## Calculated formation energy and volume per atom of crystals of three elements

We calculated the formation energy and volume per atom of 14 crystals of three elements with PBEsol, using the unnamed plane-wave code, and collect the results in the table below.

```
crystal      structure  formation energy (eV/atom)  volume per atom (Å³)
Zn2SeO           P-4m2                      -0.946                16.224
Pb4Bi2O         I4/mmm                      -0.232                28.542
ZrHf3Mo8           R3m                      -0.153                17.612
CoNiSi4           C2/m                      -0.559                12.637
NbSi4C5           Imm2                      -0.036                11.008
Ag3PS4           I-42m                      -0.191                20.818
Zr2TiO6           C222                      -3.103                23.128
LiCo2O4           Imma                      -1.206                 8.947
HfSeO     half-Heusler                      -1.450                17.073
Sr3GeO           Pm-3m                      -1.467                24.974
Y2NiO4          I4/mmm                      -2.634                11.557
AlCoAg            I4mm                      -0.097                13.396
CoNiSn2           Pmma                      -0.184                16.656
CaAgAs           P-62m                      -0.813                20.592
```

We find no evident connection between the formation energy and the volume per atom for this set of crystals. The largest volume per atom in the table belongs to Pb4Bi2O (28.542 Å³) and the smallest volume per atom to LiCo2O4 (8.947 Å³). For the 4 crystals that contain cobalt, we obtain a mean volume per atom of 12.909 Å³, while the rest average 19.153 Å³. HfSeO and Sr3GeO have nearly the same formation energy (-1.450 eV/atom and -1.467 eV/atom) but clearly different values of the volume per atom (17.073 Å³ and 24.974 Å³).